# Crystals that contain yttrium and their longitudinal speed of sound and shear modulus

For 13 crystals that contain yttrium we calculated the longitudinal speed of sound and shear modulus with PET-OMat-S in UPET, and the table collects those values.

```
crystal,structure,longitudinal speed of sound (km/s),shear modulus (GPa)
YSc4N5,I4/mmm,8.95,140
YScAl2N4,Pm,7.47,51
Y3Sc4GaN8,Pm,7.43,92
Y2Sc3In3N8,Pm,6.99,104
Y2ScIn5N8,Pm,6.25,89
Y2InN3,C2/m,6.24,80
Y2O3,P-3m1,5.99,41
YIr2ReSi2,Cmmm,5.24,94
YZn,CsCl type,4.20,33
YGaAu,P6_3/mmc,3.85,41
Na3SrYSe4,P-43m,3.66,9
GdYPt2Bi2,R3m,3.50,41
Y4AlGaSb6,Pm,2.70,11
```

Among these crystals, YSc4N5 has the highest longitudinal speed of sound, 8.95 km/s, while Y4AlGaSb6 has the lowest, 2.70 km/s. There's a tendency here. Where the longitudinal speed of sound is higher, the shear modulus is usually higher as well. Not every crystal fits, though. YScAl2N4 has a longitudinal speed of sound of 7.47 km/s against 5.24 km/s for YIr2ReSi2, but its shear modulus, at 51 GPa, is lower than the 94 GPa of YIr2ReSi2. Averaged over the 6 crystals that contain nitrogen, the longitudinal speed of sound is 7.22 km/s, while the others come to 4.16 km/s.